The table below lists the shear modulus, maximum zone-centre phonon frequency without LO shift and longitudinal speed of sound of 12 crystals that contain bromine, calculated with SevenNet-0 in SevenNet 0.13.0. No calculation is involved in the mean atomic mass, which is obtained from the formula of each crystal.

| crystal | structure | mean atomic mass (u) | shear modulus (GPa) | max. phonon at Γ, no LO shift (cm⁻¹) | longitudinal speed of sound (km/s) |
|---|---|---|---|---|---|
| Sc3C2Br | P-3m1 | 39.80 | 47 | 554.32 | 6.2 |
| Zn2PBr | P-6m2 | 60.41 | 17 | 214.04 | 4.2 |
| CsRb3H2Br2 | I4/mmm | 68.89 | 14 | 454.51 | 3.9 |
| Ba2Br2O | Cmmm | 90.09 | 12 | 338.96 | 3.2 |
| RbCdBr3 | cubic perovskite | 87.52 | 10 | 135.41 | 3.1 |
| KGeI2Br | P4/mmm | 89.09 | 10 | 64.33 | 2.9 |
| Tl2PBr | P4/mmm | 129.91 | 8 | 97.96 | 2.5 |
| CsTlBr3 | cubic perovskite | 115.40 | 7 | 111.47 | 2.4 |
| Cs2Sn2BrCl5 | I4/mmm | 76.04 | 7 | 242.23 | 2.9 |
| Cd2SbBr | P3m1 | 106.62 | 6 | 176.72 | 2.8 |
| TlPbBr3 | Pnma | 130.26 | 4 | 110.32 | 1.8 |
| CsRbPdIBr5 | Imm2 | 94.58 | 3 | 195.55 | 1.7 |

The highest shear modulus belongs to Sc3C2Br (47 GPa), the lowest to CsRbPdIBr5 (3 GPa). As a rule, though with some exceptions, the shear modulus is higher for crystals whose longitudinal speed of sound is higher. The tendency does not hold for Cs2Sn2BrCl5 and Tl2PBr: Cs2Sn2BrCl5 has the higher longitudinal speed of sound of the two, 2.9 km/s against 2.5 km/s, but its shear modulus, 7 GPa, is lower than that of Tl2PBr, 8 GPa.